### Tellurium-doped crystals: calculated maximum atomic spin moment, gap between filled and empty levels and distance to the site's neighbours

Calculations with r2SCAN+rVV10 in the unnamed code supplied the maximum atomic spin moment, gap between filled and empty levels and distance to the site's neighbours shown here for 7 tellurium-doped crystals.

| crystal | crystal structure | defect | max. spin moment of an atom (μB) | gap between filled and empty levels (eV) | mean distance to neighbours (Å) |
|---|---|---|---|---|---|
| PbTiO3 | P4mm | Te-doped, cell of 40 atoms | 0.194 | 0.000 | 2.49 |
| GaN | wurtzite | Te-doped, cell of 36 atoms | 0.175 | 0.000 | 2.25 |
| BiFeO3 | R3c | Te-doped, cell of 40 atoms | 3.858 | 0.000 | 2.14 |
| PbI2 | P3m1 | Te-doped, cell of 36 atoms | 0.326 | 0.035 | 3.11 |
| SnPb2I6 | P-3m1 | Te-doped, cell of 36 atoms | 0.299 | 0.068 | 3.10 |
| SrHBr | P4/nmm | Te-doped, cell of 48 atoms | 0.458 | 0.705 | 3.25 |
| CaF2 | fluorite | Te-doped, cell of 24 atoms | 0.647 | 1.756 | 2.53 |

- Among all entries, Te-doped SrHBr shows the largest distance to the site's neighbours (3.25 Å) and Te-doped BiFeO3 the smallest (2.14 Å).
- As a rule, though not always, the entries with a larger gap between filled and empty levels also show a larger distance to the site's neighbours.
- For Te-doped CaF2 (gap between filled and empty levels 1.756 eV, distance to the site's neighbours 2.53 Å) and Te-doped PbI2 (gap between filled and empty levels 0.035 eV, distance to the site's neighbours 3.11 Å), the tendency fails: the larger gap between filled and empty levels belongs to Te-doped CaF2, yet its distance to the site's neighbours is smaller.